## Calculated surface energy and band gap for films that contain thallium

Here I have collected surface energy and band gap for 9 films that contain thallium. All values were calculated with LDA, using VASP 6.6.1.

```
crystal          crystal structure    film  surface energy (J/m²)  band gap (eV)
Li5InTl(11-20)                 R3m  11.4 Å                    0.8            0.0
VTl2CS(11-20)                P-6m2   5.1 Å                    0.8            0.0
TlPb(11-20)                   R-3m   8.6 Å                    0.5            0.0
InTlTe2(101)                I4/mcm  10.7 Å                    0.5            0.4
TlSe(101)                   I4/mcm  10.3 Å                    0.4            0.5
Tl3Pb(0001)               P6_3/mmc  11.2 Å                    0.4            0.0
TlBiTeSe(11-20)                R3m   4.3 Å                    0.4            1.1
InTlSe2(101)                I4/mcm   5.1 Å                    0.3            1.6
GaTlSe2(100)                I4/mcm   7.8 Å                    0.3            0.8
```

The mean band gap is 1.0 eV for the 4 crystals that contain selenium and 0.1 eV for the rest. Crystals with a higher surface energy tend to have a smaller band gap, though not in every case. For InTlTe2(101) and Tl3Pb(0001) the order is different: InTlTe2(101) has the higher surface energy (0.5 J/m² versus 0.4 J/m²), while its band gap (0.4 eV) is larger than that of Tl3Pb(0001) (0.0 eV).